Calculated distance to the site's neighbours, change in volume per atom and maximum gap near the Fermi level of point defects in crystals that contain tellurium

Using Quantum ESPRESSO with PBEsol, we calculated the distance to the site's neighbours, change in volume per atom and maximum gap near the Fermi level of 6 point defects in crystals that contain tellurium. Here are the numbers.

```
crystal,crystal structure,defect,mean distance to neighbours (Å),change in volume (%),max. gap near the Fermi level (eV)
Li2ZrTeO6,R3,"Hg-doped, cell of 40 atoms",2.1549,4.19,2.390
LaTeCl,P4/nmm,25% Ba,3.2520,3.49,0.677
CdTe,I-4m2,"In-doped, +0.75% biaxial strain in the (001) plane, cell of 32 atoms",2.9128,0.99,0.446
Pb6Te5Se,P2/m,"S-doped, cell of 24 atoms",3.0754,-1.47,0.380
Cd3Te2Se,P3m1,"As-doped, cell of 36 atoms",2.5943,-0.35,0.259
PbTe,rock salt,"Br-doped, cell of 32 atoms",3.2737,0.03,0.252
```

For the maximum gap near the Fermi level, the range runs from 0.252 eV for Br-doped PbTe up to 2.390 eV for Hg-doped Li2ZrTeO6. Broadly speaking, the crystals whose change in volume per atom is larger are also the ones whose maximum gap near the Fermi level is larger. One exception is Br-doped PbTe compared with S-doped Pb6Te5Se: Br-doped PbTe has the larger change in volume per atom of the two (0.03 % against -1.47 %), yet its maximum gap near the Fermi level is smaller (0.252 eV against 0.380 eV).